Summary of effective electron mass and band gap for crystals that contain sodium

Below are 8 crystals that contain sodium. Their effective electron mass and band gap were calculated using EV93 as implemented in VASP 6.6.1. The geometries used here come from an earlier relaxation with PBEsol.

| crystal | structure | electron mass (mₑ) | band gap (eV) |
|---|---|---|---|
| NaAl2AgSe4 | I-4 | 0.22 | 2.320 |
| NaMg2AlSe4 | I-42m | 0.25 | 3.297 |
| NaAlSe2 | I-42d | 0.27 | 3.335 |
| Na3Al2AgB2S8 | C2 | 0.35 | 3.042 |
| NaAl2Ag3B2S8 | C2 | 0.36 | 2.768 |
| Na2GaH4ClO4 | P4/nmm | 0.48 | 4.925 |
| Na2InH4ClO4 | P4/nmm | 0.52 | 4.022 |
| Na2ScH4ClO4 | P4/nmm | 0.53 | 5.346 |

The effective electron mass ranges from 0.22 mₑ for NaAl2AgSe4 to 0.53 mₑ for Na2ScH4ClO4. In most cases a crystal with a larger effective electron mass also has a larger band gap. One exception is NaAl2Ag3B2S8, whose effective electron mass of 0.36 mₑ is larger than the 0.25 mₑ of NaMg2AlSe4, whilst its band gap, 2.768 eV, is smaller than 3.297 eV.